Here are 16 crystals that contain iron with their volume per atom and net spin moment per atom, all calculated with optB88-vdW in SIESTA.

```
crystal             volume per atom (Å³)  net moment per atom (μB)
FeCo (CsCl type)                    11.5                      2.25
MnFe3 (Cmmm)                        11.2                      1.83
FeCo3 (Cu3Au type)                  11.0                      1.82
Fe3Co3Ni2 (Pmmm)                    11.2                      1.73
FeNi (P4/mmm)                       11.2                      1.60
FeClO (Pmmn)                        16.3                      1.40
FeCl3 (R-3)                         23.1                      1.25
FeRu (Fd-3m)                        12.8                      0.92
MgZnFe2F10 (C2)                     12.6                      0.71
FeGe (P6/mmm)                       14.6                      0.67
TiFeCl6 (R3)                        21.8                      0.50
FeCu3Se2S2 (Cmm2)                   19.9                      0.38
Zr2FePd3 (R-3m)                     16.9                      0.26
Zr2FeNi3 (R-3m)                     13.9                      0.18
FePS3 (C2/m)                        19.7                      0.00
BaFe2As2 (I4/mmm)                   20.4                      0.00
```

I see a tendency for the net spin moment per atom to be smaller in crystals whose volume per atom is larger. Compare FeCl3 with Zr2FeNi3. The volume per atom is 23.1 Å³ for FeCl3 and 13.9 Å³ for Zr2FeNi3. The net spin moment per atom is 1.25 μB and 0.18 μB. So FeCl3 has the larger volume per atom and yet the larger net spin moment per atom. The mean net spin moment per atom is 1.93 μB among the crystals that contain cobalt (there are 3) and 0.75 μB among the others.